For 18 single layers, we calculated the ionisation energy, electron affinity and minimum direct gap with HSE06 as implemented in VASP. Before these calculations, the structures were relaxed with PBEsol, which is a different method.

```
crystal	ionisation energy (eV)	electron affinity (eV)	minimum direct gap (eV)
ZrPtSe4	5.365	4.684	1.1
SbBrO	7.255	4.684	3.8
Sb2As2Te5S	4.774	4.020	0.9
CaCdCl4	8.954	3.282	5.7
RbF	7.040	0.853	6.3
In2Se3	5.913	3.788	2.2
InBiTeSe2	6.152	5.924	0.7
LiBiBr4	7.580	4.263	3.6
AlBP2	5.670	3.320	2.5
Sn3Se2S4	6.705	4.922	1.8
NaSbBr4	7.226	4.514	2.9
CdSnSb2S6	6.087	4.465	2.0
CaZnCl4	8.906	3.043	6.0
Hf3SnS8	7.073	6.107	1.0
CdHgCl4	8.523	4.391	4.1
ZnCdF4	10.461	4.153	6.3
GeSnSe4	6.243	5.345	1.0
ZnTe	5.565	3.710	1.9
```

- Despite a similar ionisation energy, 7.040 eV for RbF and 7.073 eV for Hf3SnS8, the two crystals differ clearly in minimum direct gap: 6.3 eV against 1.0 eV.
- The minimum direct gap mostly increases with the ionisation energy, so a higher ionisation energy usually means a larger minimum direct gap.
- The tendency does not hold for Hf3SnS8 and AlBP2. Although Hf3SnS8 has a higher ionisation energy, 7.073 eV compared with 5.670 eV, its minimum direct gap of 1.0 eV is smaller than the 2.5 eV of AlBP2.
- A mean minimum direct gap of 5.3 eV is found for the 3 crystals that contain chlorine, while the other crystals average 2.5 eV.